### Computed formation energies of crystals of space group P2/m that contain nickel

The table lists the formation energies of 16 crystals of space group P2/m that contain nickel, calculated with PBEsol in VASP 6.6.1. Unlike the other columns, the mean atomic mass derives from the formula rather than from the calculations.

| crystal | formation energy (eV/atom) | mean atomic mass (u) |
|---|---|---|
| Al8CoNi4Rh | −0.687 | 44 |
| Al3CoNi2 | −0.648 | 43 |
| Al8CoNi4Cu | −0.555 | 41 |
| TiAl8CoNi4 | −0.539 | 40 |
| LiNiSe2S2 | −0.453 | 48 |
| TiNi2RuSi8 | −0.361 | 41 |
| Ni5Si3Ge2 | −0.312 | 52 |
| NiSbS4 | −0.202 | 51 |
| In2NiAu | −0.191 | 121 |
| CrNiB8 | −0.165 | 20 |
| Mn3Co2Ni4Pt3 | −0.055 | 92 |
| Mn3Co2Ni7 | −0.042 | 58 |
| Co3Ni5 | −0.002 | 59 |
| Fe2NiIr | 0.015 | 91 |
| Fe3Co3Ni2 | 0.017 | 58 |
| NiMo3 | 0.128 | 87 |

Among the crystals listed, NiMo3 has the highest formation energy, at 0.128 eV/atom, and Al8CoNi4Rh the lowest formation energy, at −0.687 eV/atom. The mean atomic mass and the formation energy tend to rise together in this table. In2NiAu has a higher mean atomic mass than Fe3Co3Ni2 (121 u against 58 u), yet its formation energy is lower, at −0.191 eV/atom against 0.017 eV/atom.